This table collects calculated distance to the site's neighbours and density of states near the Fermi level for 10 point defects in crystals that contain tin. The calculations used PBEsol and were carried out in Quantum ESPRESSO.

| crystal | crystal structure | defect | mean distance to neighbours (Å) | DOS within 0.4 eV of the Fermi level (states/eV per atom) |
|---|---|---|---|---|
| Au3Sn2Sb4 | P-3m1 | 25% Ga | 2.8084 | 0.380 |
| Cu4SnN4 | P-43m | 25% C | 2.0328 | 0.611 |
| Si5GeSn2 | R3m | 20% Ga | 2.6248 | 0.171 |
| SiSn7 | P-43m | Sb-doped, cell of 32 atoms | 2.8956 | 0.136 |
| Si4GeSnC4 | R3m | 25% B | 2.0155 | 0.133 |
| Si3Sn2 | R3m | 16.7% P | 2.4950 | 0.346 |
| PtSn2 | fluorite | Bi-doped, cell of 24 atoms | 2.8876 | 0.379 |
| CuAuSn2 | P3m1 | 16.7% Pb | 2.8121 | 0.335 |
| HfSnSe4 | – | 16.7% In, sheet | 2.7603 | 0.294 |
| Ge3Sn2 | Cm | 25% In | 2.7767 | 0.181 |

Knowing the density of states near the Fermi level of a crystal here says little about its distance to the site's neighbours. Across the table, Cu4SnN4 with 25% C is at the top end of the density of states near the Fermi level range with 0.611 states/eV per atom, and Si4GeSnC4 with 25% B is at the bottom end with 0.133 states/eV per atom. Of the crystals listed, 3 contain germanium. Their mean density of states near the Fermi level is 0.162 states/eV per atom, while the others average 0.354 states/eV per atom.